**Results for films with (110) faces: minimum direct gap, mean nearest-neighbour distance and electron affinity**

The table below lists the minimum direct gap, mean nearest-neighbour distance and electron affinity of 14 films with (110) faces, calculated with r2SCAN+rVV10 in the unnamed code.

| crystal | crystal structure | film | minimum direct gap (eV) | mean nearest-neighbour distance (Å) | electron affinity (eV) |
|---|---|---|---|---|---|
| ScInN2(110) | P4/mmm | 9.1 Å | 0.97 | 2.223 | 3.52 |
| PbSe(110) | rock salt | 8.8 Å | 1.42 | 2.852 | 3.43 |
| PbTe(110) | rock salt | 9.0 Å | 1.22 | 3.052 | 3.78 |
| BP(110) | zinc blende | 16.1 Å | 1.72 | 1.941 | 5.11 |
| InAgS2(110) | Pna2_1 | 10.6 Å | 1.13 | 2.419 | 4.92 |
| GaP(110) | zinc blende | 11.7 Å | 2.00 | 2.333 | 4.20 |
| ScN(110) | zinc blende | 6.8 Å | 2.04 | 2.034 | 1.97 |
| Pb7SeS6(110) | C2/m | 8.3 Å | 1.44 | 2.711 | 3.51 |
| SrGeF6(110) | Fm-3m | 8.9 Å | 5.52 | 1.865 | 2.58 |
| NaGe2N3(110) | Cmc2_1 | 15.1 Å | 2.86 | 1.896 | 2.24 |
| CaF2(110) | fluorite | 3.8 Å | 6.82 | 2.217 | 0.85 |
| PbS(110) | rock salt | 10.4 Å | 0.20 | 2.850 | 4.26 |
| AlN(110) | zinc blende | 4.6 Å | 2.71 | 1.815 | 3.29 |
| YTaO4(110) | C2/c | 4.7 Å | 4.95 | 1.933 | 1.54 |

The minimum direct gap and the electron affinity broadly move in opposite directions: crystals with a larger minimum direct gap mostly show a smaller electron affinity. The tendency does not hold for BP(110) and ScInN2(110). The minimum direct gap is 1.72 eV for BP(110) and 0.97 eV for ScInN2(110), while the electron affinity is 5.11 eV and 3.52 eV respectively, so the electron affinity of BP(110) is larger. CaF2(110) tops the table for minimum direct gap with 6.82 eV, while PbS(110) comes last with 0.20 eV.